Layer spacing and mean nearest-neighbour distance across sheets that contain selenium

This table lists 19 sheets that contain selenium. For each one it gives the layer spacing and mean nearest-neighbour distance. All values were calculated with MACE-MPA-0+D3(BJ) in MACE.

```
crystal,form,layer spacing (Å),mean nearest-neighbour distance (Å)
Sn4SeS7,2 layers,5.6142,2.59
ZrHf2Se4S2,2 layers,5.9504,2.60
GeSn2Se6,2 layers,5.9669,2.64
SnSeS,4 layers,5.9747,2.63
Ga2SeS,2 layers,8.0450,2.41
Al2SeS,2 layers,8.1043,2.38
Al2GaInTeSe3,2 layers,8.2314,2.50
GaInSe2,"parallel, Se over Ga",8.3378,2.58
GaIn2Se2S,2 layers,8.3453,2.54
GaIn3Se4,2 layers,8.4736,2.60
In2SeS,3 layers,8.4780,2.60
AlIn2Se3,2 layers,8.5171,2.52
GaTlTeSe,4 layers,8.5543,2.63
In6Te2Se3S,2 layers,8.7036,2.67
ScSbTeSe2,2 layers,9.5108,2.80
ScBiTeSe2,2 layers,9.6298,2.83
Sb4Te5Se,3 layers,9.8899,3.00
Y2Bi2Te3Se3,2 layers,10.0913,2.94
InSbTe2Se,"parallel, Te over Te",10.6299,2.92
```

Put the layer spacing next to the mean nearest-neighbour distance. Mostly, when one goes up, so does the other. The trend isn't perfect. Compare AlIn2Se3 with GeSn2Se6. Layer spacing: 8.5171 Å and 5.9669 Å. Mean nearest-neighbour distance: 2.52 Å and 2.64 Å. So AlIn2Se3 has the larger layer spacing, but its mean nearest-neighbour distance is smaller. The layer spacing runs from 5.6142 Å for Sn4SeS7 up to 10.6299 Å for InSbTe2Se.